For 10 crystals that contain antimony, we calculated the density and formation energy with PBEsol in GPAW 26.7.0, and the results are collected below.

\begin{tabular}{lrrr}
\hline
crystal & structure & density (g/cm³) & formation energy (eV/atom) \\
\hline
Zn3Sb2P4 & P-43m & 4.495 & 0.2117 \\
Ag3Sb & Pmm2 & 9.825 & 0.0711 \\
Au4Pb2SbP3 & Cm & 10.287 & -0.0257 \\
Ta3SbSe10 & P4mm & 4.034 & -0.0573 \\
Al3BSbAs3 & Ima2 & 4.183 & -0.0920 \\
GaIn2Sb2As & Imm2 & 5.668 & -0.1169 \\
In3SbAsP & Cm & 5.463 & -0.1507 \\
Ga2In2SbAs3 & Pmm2 & 5.527 & -0.1880 \\
Sr4BiSb & Cmcm & 5.086 & -0.8370 \\
CuSbF4 & Cmmm & 4.907 & -1.6626 \\
\hline
\end{tabular}

The table shows no clear relationship between the density and the formation energy. Au4Pb2SbP3 has the highest density in the table, at 10.287 g/cm³, while Ta3SbSe10 has the lowest density, at 4.034 g/cm³.